Table of electron affinity and band gap for films with (001) faces that contain bromine

Each row holds one of 10 films with (001) faces that contain bromine. The columns give the electron affinity and band gap, calculated with PBEsol in VASP 6.6.1.

| crystal | crystal structure | film | electron affinity (eV) | band gap (eV) |
|---|---|---|---|---|
| SiGe2Br(001) | – | 10 Å, H-capped, Br at the surface | 4.74 | 0.62 |
| KBrO4(001) | I4_1/a | 6.5 Å | 4.19 | 3.40 |
| Li3Cu2Br5(001) | – | 14 Å, Cu at the surface | 4.11 | 0.76 |
| Li3Ag2Br5(001) | – | 14 Å, Ag at the surface | 3.92 | 1.00 |
| MgInBr3(001) | Pnma | 22.7 Å | 3.82 | 1.69 |
| Sr4H7Br(001) | – | 14 Å, Br at the surface | 2.78 | 3.08 |
| CsSrBr3(001) | Pnma | 16.2 Å | 2.36 | 4.17 |
| LiBr(001) | – | 14 Å, Li at the surface | 1.65 | 4.92 |
| RbBr(001) | rock salt | 10.2 Å | 1.58 | 4.27 |
| CsBr(001) | rock salt | 7.2 Å | 1.32 | 4.34 |

Crystals with a larger band gap mostly have a smaller electron affinity. This is a tendency, and exceptions occur. KBrO4(001) and Li3Ag2Br5(001) go against this tendency. KBrO4(001) has the larger band gap of the two (3.40 eV against 1.00 eV). Yet its electron affinity is larger (4.19 eV against 3.92 eV). The largest electron affinity in the table belongs to SiGe2Br(001), at 4.74 eV. The smallest belongs to CsBr(001), at 1.32 eV.